Point defects in crystals that contain gallium, distance to the site's neighbours and change in volume per atom

Here you find 10 point defects in crystals that contain gallium, each with its distance to the site's neighbours and change in volume per atom. These numbers come from PET-OMAD-S calculations run in UPET.

```json
[
  {"crystal": "Ta2GaC", "crystal structure": "P6_3/mmc", "defect": "In-doped, cell of 32 atoms", "mean distance to neighbours (Å)": 2.99, "change in volume (%)": 1.20},
  {"crystal": "GaInSe2", "crystal structure": "Pmn2_1", "defect": "25% Pb", "mean distance to neighbours (Å)": 2.90, "change in volume (%)": -1.57},
  {"crystal": "GaIn2Sb3", "crystal structure": "Pm", "defect": "Te-doped, cell of 24 atoms", "mean distance to neighbours (Å)": 2.87, "change in volume (%)": 0.55},
  {"crystal": "GaIn3Sb4", "crystal structure": "P3m1", "defect": "25% Te", "mean distance to neighbours (Å)": 2.79, "change in volume (%)": 2.25},
  {"crystal": "GaPd5As", "crystal structure": "P4/mmm", "defect": "Zn-doped, cell of 28 atoms", "mean distance to neighbours (Å)": 2.76, "change in volume (%)": -0.12},
  {"crystal": "Al7GaP8", "crystal structure": "Pm", "defect": "S-doped, cell of 32 atoms", "mean distance to neighbours (Å)": 2.43, "change in volume (%)": -0.28},
  {"crystal": "AlGa3SbAs3", "crystal structure": "P3m1", "defect": "Si-doped, cell of 32 atoms", "mean distance to neighbours (Å)": 2.43, "change in volume (%)": -0.27},
  {"crystal": "Ga3InN4", "crystal structure": "P3m1", "defect": "16.7% Sn", "mean distance to neighbours (Å)": 2.14, "change in volume (%)": 4.84},
  {"crystal": "Al3GaP4", "crystal structure": "Cc", "defect": "12.5% C", "mean distance to neighbours (Å)": 2.02, "change in volume (%)": -6.03},
  {"crystal": "GaN", "crystal structure": "Cmc2_1", "defect": "6.25% C, +1.2% biaxial strain in the (11-20) plane", "mean distance to neighbours (Å)": 1.94, "change in volume (%)": 0.40}
]
```

The distance to the site's neighbours is largest for In-doped Ta2GaC (2.99 Å) and smallest for GaN with 6.25% C (1.94 Å). If you sort the crystals by change in volume per atom, the distance to the site's neighbours does not rise or fall in any clear pattern. Averaged over the 3 crystals that contain aluminium, the distance to the site's neighbours is 2.29 Å. For the remaining crystals the mean is 2.63 Å.